Computed lattice parameters a across crystals of space group P6_3mc

Calculations with GPAW at the r2SCAN+D3(BJ) level have now been completed for 10 crystals of space group P6_3mc, and the table gives their lattice parameters a. The mean atomic mass is not a calculated result but follows from the formula.

| crystal | a (Å) | mean atomic mass (u) |
|---|---|---|
| SnS2 | 3.6578 | 60.94 |
| SnO2 | 3.1909 | 50.24 |
| SnTe2 | 4.1449 | 124.64 |
| TiSeS | 3.4642 | 52.97 |
| PbI2 | 4.5800 | 153.67 |
| SiC | 3.0739 | 20.05 |
| HfS2 | 3.6321 | 80.87 |
| GaInTe2 | 4.1732 | 109.94 |
| GePBr | 3.6165 | 61.17 |
| GaInSeS | 3.8029 | 73.89 |

Crystals with a higher mean atomic mass mostly have a larger lattice parameter a as well, though not in every case. The trend does not hold for SnTe2 and GaInTe2. Although SnTe2 has the higher mean atomic mass (124.64 u against 109.94 u), its lattice parameter a is smaller: 4.1449 Å against 4.1732 Å. The largest lattice parameter a in the table belongs to PbI2, at 4.5800 Å, and the smallest to SiC, at 3.0739 Å.